**Table of density of states near the Fermi level and defect formation energy for point defects in crystals that contain aluminium**

Calculated values of density of states near the Fermi level and defect formation energy are given for 11 point defects in crystals that contain aluminium. All calculations were carried out in ABINIT 10.8.3 at the PBEsol level.

| crystal | crystal structure | defect | DOS within 0.4 eV of the Fermi level (states/eV per atom) | defect formation energy (eV) |
|---|---|---|---|---|
| TiAl | WC type | Al vacancy, cell of 35 atoms | 1.10 | 2.489 |
| AlPtMo6 | Pm-3 | Mo vacancy, cell of 31 atoms | 0.75 | 3.196 |
| TiAl2 | Cmcm | Ti vacancy, cell of 35 atoms | 0.69 | 2.185 |
| Al5Co2 | P6_3/mmc | Al vacancy (next to 6 Al and 6 Co), cell of 27 atoms | 0.43 | 2.442 |
| ScAl3 | Cu3Au type | Al vacancy, cell of 31 atoms | 0.35 | 0.960 |
| YAl3 | P6_3/mmc | Al-on-Y antisite, cell of 24 atoms | 0.35 | 3.200 |
| TaNbAl6 | C2/m | Ta-on-Al antisite (next to 8 Al, 3 Nb and 1 Ta), cell of 24 atoms | 0.32 | 1.843 |
| AlAgTe2 | R-3m | Te vacancy, cell of 27 atoms | 0.24 | 0.935 |
| AlGaPt10P2 | Pmmm | Pt vacancy (site 2 of 4), cell of 27 atoms | 0.23 | 1.197 |
| MgAlB4 | Immm | Al vacancy, cell of 23 atoms | 0.21 | 2.274 |
| LiAl | R-3m | Li vacancy, +2% biaxial strain in the (111) plane, cell of 31 atoms | 0.15 | 0.501 |

- When the crystals are compared in pairs, the one with the higher density of states near the Fermi level usually also has the higher defect formation energy.
- Compare the Al vacancy in ScAl3 and the Al vacancy in MgAlB4: the density of states near the Fermi level is higher for the Al vacancy in ScAl3 (0.35 states/eV per atom against 0.21 states/eV per atom), whereas the defect formation energy of the Al vacancy in ScAl3 is lower (0.960 eV against 2.274 eV). This does not follow the tendency.
- Of the crystals listed, the Al-on-Y antisite in YAl3 has the highest defect formation energy, 3.200 eV, and the Li vacancy in LiAl has the lowest defect formation energy, 0.501 eV.

All defects are taken as neutral. Their energies are given for exchange of atoms with the pure elements.